### Computed elastic constant C12 and volume per atom of selected crystals that contain lead

Calculated values of elastic constant C12 and volume per atom are given below for 12 crystals that contain lead. All were obtained with CHGNet 0.3.0 in the chgnet package.

| crystal | structure | C12 (GPa) | volume per atom (Å³) |
|---|---|---|---|
| Pt3Pb | Cu3Au type | 171.62 | 17.646 |
| Mg3WPb3Sb2O14 | P321 | 56.72 | 15.682 |
| PbZrO3 | cubic perovskite | 127.36 | 14.934 |
| Sr3PbO | Pm-3m | 38.10 | 28.423 |
| Ca3PbO | Pm-3m | 51.99 | 23.422 |
| ZrFe2PbO6 | R3 | 111.19 | 12.614 |
| MgMoPb2O6 | I4/m | 74.31 | 13.148 |
| PbSe | rock salt | 30.90 | 30.045 |
| Ba2PbO4 | I4/mmm | 43.79 | 18.462 |
| NbPb2 | P6_222 | 60.42 | 23.976 |
| Ba3PbO | Pm-3m | 23.61 | 34.214 |
| Ti3WPb3O12 | R3 | 33.71 | 18.381 |

Crystals with a higher elastic constant C12 tend to have a smaller volume per atom, though not without exceptions. One departure from this is found for Pt3Pb compared with MgMoPb2O6. The elastic constant C12 is higher for Pt3Pb (171.62 GPa against 74.31 GPa), but the volume per atom is larger (17.646 Å³ against 13.148 Å³). For NbPb2, a higher elastic constant C12 is obtained than for Ti3WPb3O12 (60.42 GPa against 33.71 GPa). Even so, the volume per atom of NbPb2 (23.976 Å³) is larger than that of Ti3WPb3O12 (18.381 Å³), so this pair runs counter to the tendency as well. The elastic constant C12 is highest for Pt3Pb, with 171.62 GPa, and lowest for Ba3PbO, with 23.61 GPa.